The table lists the minimum optical phonon frequency, Debye temperature and Poisson's ratio of 10 crystals of space group Imm2, which I calculated with PET-OMAD-S in UPET.

| crystal | min. optical phonon at Γ (cm⁻¹) | elastic Debye temperature (K) | Poisson's ratio |
|---|---|---|---|
| Hf2TiCN2 | 143 | 572.12 | 0.22 |
| Si7Ge3 | 83 | 454.29 | 0.26 |
| Al3SbAs2 | 74 | 334.55 | 0.26 |
| Nb6AsP5 | 118 | 479.39 | 0.28 |
| Nb2AsP | 150 | 442.52 | 0.28 |
| Ga2InSb3 | 41 | 212.96 | 0.29 |
| LiCuB2C2 | 76 | 738.29 | 0.29 |
| In3As2P | 52 | 248.82 | 0.29 |
| Ti2VMoN2 | 151 | 550.17 | 0.30 |
| NbMo | 97 | 336.48 | 0.36 |

- Across these crystals, the Poisson's ratio shows no clear dependence on the Debye temperature.
- The Debye temperature hardly separates Al3SbAs2 (334.55 K) from NbMo (336.48 K), but the Poisson's ratio does, at 0.26 and 0.36.
- At the top of the range in Poisson's ratio is NbMo with 0.36, at the bottom Hf2TiCN2 with 0.22.